Band gaps of crystals of two elements

For 6 crystals of two elements, we collect here the band gaps as obtained from PBE+D4 calculations carried out in CP2K. The geometries were taken from an earlier relaxation with LDA. The mean atomic mass listed in the table follows from the formula alone and was not computed.

| crystal | structure | band gap (eV) | mean atomic mass (u) |
|---|---|---|---|
| LiAg3 | I4/mmm | 0.00 | 83 |
| InN | wurtzite | 0.00 | 64 |
| Si3N4 | Fd-3m | 3.47 | 20 |
| Si3N4 | I-43d | 4.18 | 20 |
| Si3N4 | P6_3/m | 4.28 | 20 |
| Si3N4 | P31c | 4.83 | 20 |

A larger band gap generally goes along with a lower mean atomic mass in this set. As a rule, band gaps from PBE+D4 come out smaller than the measured values.